The following table contains 19 crystals of two elements. For each, the minimum direct gap and mean nearest-neighbour distance were computed with PBEsol in Quantum ESPRESSO.

| crystal | minimum direct gap (eV) | mean nearest-neighbour distance (Å) |
|---|---|---|
| SrI2 (fluorite) | 3.0 | 3.4201 |
| SrBr2 (fluorite) | 4.3 | 3.1623 |
| NaSb (P2_1/c) | 0.6 | 3.0305 |
| Na3P (P6_3/mmc) | 0.4 | 2.8695 |
| SrCl2 (Pnnm) | 5.3 | 2.8681 |
| LiCl (CsCl type) | 5.0 | 2.7966 |
| MgTe (P4_2/mnm) | 2.3 | 2.7730 |
| ZrSe2 (P4_2/nmc) | 0.5 | 2.6728 |
| BaF2 (fluorite) | 6.9 | 2.6643 |
| SrO (P4/nmm) | 3.2 | 2.4226 |
| Ta2Se5 (Pmmn) | 0.8 | 2.3798 |
| FeSe2 (Pnnm) | 0.9 | 2.3268 |
| CaF2 (rutile) | 6.8 | 2.2413 |
| Si4C (C2) | 0.4 | 2.0444 |
| Nb2O5 (Pmm2) | 2.1 | 1.9176 |
| Nb2O5 (I4/mmm) | 1.0 | 1.9054 |
| Ga2O3 (C2/c) | 2.7 | 1.8649 |
| Nb2O5 (C2/c) | 2.7 | 1.8619 |
| AlF3 (ReO3 type) | 8.3 | 1.8068 |

Na3P and SrCl2 differ little in mean nearest-neighbour distance, with 2.8695 Å and 2.8681 Å respectively, but considerably in minimum direct gap, with 0.4 eV and 5.3 eV. No clear relation between the mean nearest-neighbour distance and the minimum direct gap can be seen in this table. The mean minimum direct gap is 7.3 eV for the 3 crystals that contain fluorine and 2.2 eV for all other crystals in the table.